### Results for point defects in crystals that contain niobium: defect formation energy and maximum shift of a host atom

The table below gives the defect formation energy and maximum shift of a host atom of 8 point defects in crystals that contain niobium. All values were calculated with PBEsol in Quantum ESPRESSO.

```
crystal   crystal structure                                                                              defect  defect formation energy (eV)  max. shift of a host atom (Å)
Nb2VCN2              I4/mmm                                                  Nb-on-V antisite, cell of 30 atoms                          −0.2                           0.07
TaNbAl6                C2/m                                                    C interstitial, cell of 25 atoms                           1.7                           0.13
TaNbS2F4             P4/mmm                                                        Nb vacancy, cell of 31 atoms                           1.9                           0.18
TaNbAs2                Imm2        Ta-on-Nb antisite, −2.4% biaxial strain in the (001) plane, cell of 36 atoms                           0.3                           0.01
ZrNbO4                P-4m2  O vacancy (4-fold site), −2.4% biaxial strain in the (001) plane, cell of 23 atoms                           4.2                           0.40
Nb3In                 Pm-3n                                                    B interstitial, cell of 33 atoms                           1.2                           0.28
NbPS                   Immm                                                         P vacancy, cell of 29 atoms                           1.7                           0.22
ZrNbW2N4               Pmm2                                                    H interstitial, cell of 33 atoms                           1.4                           0.07
```

There is a tendency for the defect formation energy to be higher when the maximum shift of a host atom is larger. One exception is the B interstitial in Nb3In. Its maximum shift of a host atom is larger than that of the C interstitial in TaNbAl6 (0.28 Å against 0.13 Å), and still its defect formation energy, at 1.2 eV, is lower than that of the C interstitial in TaNbAl6, at 1.7 eV. The highest defect formation energy in the table belongs to the O vacancy in ZrNbO4, at 4.2 eV. The lowest belongs to the Nb-on-V antisite in Nb2VCN2, at −0.2 eV. All defects considered here are neutral. Their energies refer to atoms exchanged with the pure elements.